Computed density of states near the Fermi level and mean nearest-neighbour distance of films with (100) faces that contain aluminium

We run r2SCAN calculations in VASP on 12 films with (100) faces that contain aluminium and collect their density of states near the Fermi level and mean nearest-neighbour distance in the table below.

```
crystal,crystal structure,film,DOS within 0.2 eV of the Fermi level (states/eV per atom),mean nearest-neighbour distance (Å)
Nb3Al8(100),C2/m,9.2 Å,0.4,2.68
SrAl4(100),I4/mmm,13.2 Å,0.3,2.79
NaAlSi(100),P4/nmm,6.2 Å,0.3,2.70
NaAlGe(100),P4/nmm,10.4 Å,0.1,2.74
AlWMo(100),I4mm,4.8 Å,0.9,2.57
Al2CoNi(100),P2_1,13.7 Å,0.6,2.37
Al3Ni2Ru(100),Cmmm,4.0 Å,0.7,2.48
MgAlB4(100),Immm,7.6 Å,0.3,1.92
Ti3Al2Ga(100),C2/m,8.4 Å,1.1,2.77
ZrAl3(100),I4/mmm,8.0 Å,0.5,2.82
AlCuAg(100),I4mm,6.3 Å,0.4,2.54
NbAl3(100),I4/mmm,5.7 Å,0.6,2.70
```

ZrAl3(100) has the largest mean nearest-neighbour distance in the table, 2.82 Å, and MgAlB4(100) has the smallest, 1.92 Å. If we plot density of states near the Fermi level against mean nearest-neighbour distance for these crystals, we get no clear pattern. Compare AlWMo(100) and AlCuAg(100). Their mean nearest-neighbour distance is nearly equal (2.57 Å and 2.54 Å), while their density of states near the Fermi level is clearly apart (0.9 states/eV per atom and 0.4 states/eV per atom).